I ran PBEsol calculations in CP2K for 7 crystals that contain lead, and the table collects their volume per atom, elastic constant C12, elastic constant C33 and elastic constant C11.

| crystal | structure | volume per atom (Å³) | C12 (GPa) | C33 (GPa) | C11 (GPa) |
|---|---|---|---|---|---|
| CdPbTeSe | R3m | 28.527 | 38.4 | 75.36 | 80.88 |
| Pb2SbI | P3m1 | 41.407 | 16.2 | 30.22 | 35.82 |
| LaIrPb3 | I4mm | 28.123 | 38.1 | 93.12 | 105.07 |
| ZrPb2O6 | P-3m1 | 12.471 | 97.9 | 120.85 | 264.54 |
| Ca3La3CdPb | R-3m | 32.546 | 19.9 | 62.78 | 53.24 |
| Li2SnPbTe4 | I-4 | 36.527 | 18.1 | 28.35 | 22.73 |
| SiPb3 | P-4m2 | 37.017 | 25.6 | 42.96 | 47.58 |

On the whole, elastic constant C11 falls as volume per atom rises in this table, with some exceptions. Pb2SbI does not fit the trend. Compared with Li2SnPbTe4, its volume per atom is larger (41.407 Å³ against 36.527 Å³), while its elastic constant C11 is higher (35.82 GPa against 22.73 GPa). Of all entries, Pb2SbI has the largest volume per atom, at 41.407 Å³, and ZrPb2O6 has the smallest, at 12.471 Å³.

Keep in mind that some of these crystals exist only on paper. Whether all of them can be made is not something these calculations show.